The table lists the density of states near the Fermi level, outward shift of the neighbours, maximum shift of a host atom and defect formation energy of 9 point defects in crystals that contain molybdenum, all calculated with PBEsol in VASP.

| crystal | crystal structure | defect | DOS within 0.4 eV of the Fermi level (states/eV per atom) | mean outward shift of neighbours (Å) | max. shift of a host atom (Å) | defect formation energy (eV) |
|---|---|---|---|---|---|---|
| TiNbRuMo | F-43m | Ti-on-Mo antisite, cell of 32 atoms | 0.729 | 0.005 | 0.025 | -0.74 |
| TaWMoN3 | P3m1 | Mo-on-W antisite, cell of 24 atoms | 0.463 | 0.018 | 0.020 | -0.45 |
| NbCr2MoN2 | P4mm | Nb-on-Cr antisite (site 2 of 2), cell of 24 atoms | 0.454 | 0.082 | 0.082 | 0.25 |
| Co4WMo | F-43m | Co-on-Mo antisite, cell of 24 atoms | 1.524 | -0.030 | 0.097 | 0.64 |
| TaV4Mo | F-43m | Mo vacancy, cell of 23 atoms | 1.087 | 0.016 | 0.095 | 6.19 |
| Ti2NbAl12Mo | Pmmm | Al vacancy (site 3 of 6), cell of 31 atoms | 0.397 | -0.054 | 0.168 | 2.37 |
| GaMo3 | Pm-3n | Ga-on-Mo antisite, cell of 32 atoms | 0.517 | 0.009 | 0.031 | 1.12 |
| Mo5As4 | I4/m | Mo vacancy (12-fold site), cell of 26 atoms | 0.584 | -0.022 | 0.097 | 2.37 |
| Nb2MoSi6 | C222 | Mo vacancy, cell of 35 atoms | 0.334 | -0.063 | 0.128 | 3.64 |

The maximum shift of a host atom ranged from 0.020 Å for the Mo-on-W antisite in TaWMoN3 to 0.168 Å for the Al vacancy in Ti2NbAl12Mo. Crystals with a larger outward shift of the neighbours mostly had a smaller maximum shift of a host atom. One counterexample was the Nb-on-Cr antisite in NbCr2MoN2, whose outward shift of the neighbours of 0.082 Å was larger than that of the Ti-on-Mo antisite in TiNbRuMo, at 0.005 Å. Its maximum shift of a host atom, 0.082 Å, was nevertheless larger than the 0.025 Å found for the Ti-on-Mo antisite in TiNbRuMo.